A comparison of mean nearest-neighbour distance, bulk modulus, transverse speed of sound and Poisson's ratio across crystals that contain beryllium

This table summarizes calculated values of mean nearest-neighbour distance, bulk modulus, transverse speed of sound and Poisson's ratio for 13 crystals that contain beryllium. Each value comes from SevenNet-l3i5, as implemented in SevenNet 0.13.0. Whether all of these crystals can be prepared is not something these calculations can show, and a number of them exist only on paper.

```
crystal              mean nearest-neighbour distance (Å)  bulk modulus (GPa)  transverse speed of sound (km/s)  Poisson's ratio
KBe2BH2O3 (R32)                                     1.58                  58                              4.50            0.243
LaScBe2O5 (Cc)                                      1.75                  93                              3.38            0.265
LaYBe2O5 (Cc)                                       1.79                 137                              3.54            0.286
KBe2BCl2O3 (R32)                                    1.79                  48                              3.84            0.239
Na2BeO2 (I4/mmm)                                    1.81                  48                              3.21            0.294
BeSe (zinc blende)                                  2.24                  79                              3.18            0.273
Be2Hg2SeS3 (P3m1)                                   2.30                  60                              1.90            0.341
MnBeSe2 (P-4m2)                                     2.36                  70                              2.43            0.341
ZnBe2CdTeSe3 (Pmm2)                                 2.39                  54                              2.17            0.311
Mn3BeSe4 (P-43m)                                    2.40                  65                              1.86            0.396
BeCd2Se2S (I-4m2)                                   2.44                  55                              1.99            0.344
Be3CdTe4 (P-43m)                                    2.54                  44                              2.06            0.288
Be2Cd3Te5 (R3m)                                     2.66                  39                              1.65            0.335
```

The highest Poisson's ratio in the table belongs to Mn3BeSe4 (0.396), and the lowest to KBe2BCl2O3 (0.239). In most cases, a crystal with a higher Poisson's ratio than another has a lower transverse speed of sound. Not every pair follows this pattern. Although BeCd2Se2S has a higher Poisson's ratio than Be2Cd3Te5, 0.344 versus 0.335, its transverse speed of sound of 1.99 km/s is higher than that of Be2Cd3Te5, which is 1.65 km/s.